### Shear modulus and mean nearest-neighbour distance in crystals that contain nitrogen

For 10 crystals that contain nitrogen I give here the shear modulus and mean nearest-neighbour distance. The values come from my own calculations with MACE-MPA-0, run in MACE 0.3.16.

<table>
<tr><th>crystal</th><th>structure</th><th>shear modulus (GPa)</th><th>mean nearest-neighbour distance (Å)</th></tr>
<tr><td>Ta2Mo2CN3</td><td>P3m1</td><td>132</td><td>2.1984</td></tr>
<tr><td>V2InN</td><td>P6_3/mmc</td><td>51</td><td>2.2238</td></tr>
<tr><td>YSc3AlGaN6</td><td>C2</td><td>54</td><td>2.1251</td></tr>
<tr><td>Ta2W2CN</td><td>P2/m</td><td>92</td><td>2.1354</td></tr>
<tr><td>HfTaN</td><td>Pmn2_1</td><td>97</td><td>2.1986</td></tr>
<tr><td>Mg2GeSnN4</td><td>Pc</td><td>63</td><td>1.9900</td></tr>
<tr><td>GaIn3As2N2</td><td>Cmm2</td><td>23</td><td>2.2147</td></tr>
<tr><td>Zr3CN2</td><td>P6_322</td><td>139</td><td>2.3224</td></tr>
<tr><td>Ti2NbN3</td><td>Immm</td><td>129</td><td>2.1117</td></tr>
<tr><td>Zr4Nb2N3</td><td>C2/m</td><td>86</td><td>2.2380</td></tr>
</table>

The largest mean nearest-neighbour distance in the table belongs to Zr3CN2 (2.3224 Å), the smallest to Mg2GeSnN4 (1.9900 Å). The shear modulus does not follow the mean nearest-neighbour distance in any clear way here.